Crystals of three elements: basal-plane thermal expansion coefficient at 300 K, Poisson's ratio, entropy at 298 K and Grüneisen parameter

The table lists the basal-plane thermal expansion coefficient at 300 K, Poisson's ratio, entropy at 298 K and Grüneisen parameter of 6 crystals of three elements. All values were calculated with PET-OMAD-S in UPET 0.3.1.

```
crystal          basal-plane thermal expansion coefficient at 300 K (×10⁻⁶/K)  Poisson's ratio  entropy at 298 K (J/(K·mol of atoms))  Grüneisen parameter at 300 K
GaInSb2 (P3m1)                                                              9            0.292                                  42.60                          0.30
Al2BP3 (P3m1)                                                               3            0.274                                  18.87                          0.48
B3SbAs2 (I-4m2)                                                             3            0.204                                  18.41                          0.73
NaLi5Sb2 (P3m1)                                                            24            0.198                                  29.98                          1.07
LiNbO3 (R-3)                                                               11            0.309                                  18.96                          1.66
MgPb2S3 (P-3m1)                                                            46            0.238                                  38.36                          2.19
```

We see no clear link between the Poisson's ratio and the entropy at 298 K here. The Poisson's ratio is highest for LiNbO3, at 0.309. It is lowest for NaLi5Sb2, at 0.198. The mean Poisson's ratio is 0.231 for the 3 crystals that contain antimony. It is 0.274 for the other crystals.